Computed Young's modulus, elastic constant C44, minimum optical phonon frequency and elastic constant C33 for crystals of space group P3m1

The 9 crystals of space group P3m1 in the table below were calculated with PET-MAD-S 1.6 in UPET, and for each we give the Young's modulus, elastic constant C44, minimum optical phonon frequency and elastic constant C33.

| crystal | Young's modulus (GPa) | C44 (GPa) | min. optical phonon at Γ (cm⁻¹) | C33 (GPa) |
|---|---|---|---|---|
| MgSnTeSe | 15 | 11.20 | 51.1 | 34 |
| Mg4TeS3 | 50 | 17.61 | 46.4 | 75 |
| Ga2In4Sb3As3 | 63 | 22.64 | 25.9 | 103 |
| Zn8Se3S5 | 83 | 27.50 | 28.9 | 132 |
| ScIn5N6 | 141 | 49.17 | 48.8 | 203 |
| Hf3TiAl2C2 | 264 | 114.38 | 61.5 | 245 |
| TiAl2Rh | 161 | 55.86 | 91.0 | 277 |
| HfSi2C3 | 198 | 29.54 | 34.1 | 396 |
| HfTiCN | 352 | 100.45 | 191.4 | 509 |

HfTiCN has the highest elastic constant C33 in the table, at 509 GPa, and MgSnTeSe has the lowest elastic constant C33, at 34 GPa. The Young's modulus and the elastic constant C33 largely go together in this set: a higher Young's modulus usually comes with a higher elastic constant C33. The trend does not hold for Hf3TiAl2C2 and TiAl2Rh. Although the Young's modulus of Hf3TiAl2C2 is higher (264 GPa versus 161 GPa), its elastic constant C33 (245 GPa) is lower than that of TiAl2Rh (277 GPa). The mean elastic constant C33 is 383 GPa among the 3 entries that contain carbon and 137 GPa among those that do not.